**Fermi velocity and density of states near the Fermi level of elemental crystals**

Here are 9 elemental crystals. Their Fermi velocity and density of states near the Fermi level were calculated with revPBE in Elk. The structures were relaxed with PBEsol beforehand.

```
crystal	mean Fermi velocity (×10⁵ m/s)	DOS within 0.2 eV of the Fermi level (states/eV per atom)
Sc (hcp)	2.43	1.9
Zr (hcp)	3.37	1.0
Ni (fcc)	2.95	1.6
Sn (fcc)	15.10	0.5
Pd (I4/mmm)	4.23	1.5
Fe (bcc)	4.21	0.9
Rb (bcc)	7.39	0.9
Na (bcc)	10.69	0.5
Ta (bcc)	6.11	1.3
```

Where the Fermi velocity is higher, the density of states near the Fermi level is mostly lower. Compare Pd and Zr: the Fermi velocity of Pd is higher (4.23 ×10⁵ m/s against 3.37 ×10⁵ m/s), while its density of states near the Fermi level is higher (1.5 states/eV per atom against 1.0 states/eV per atom).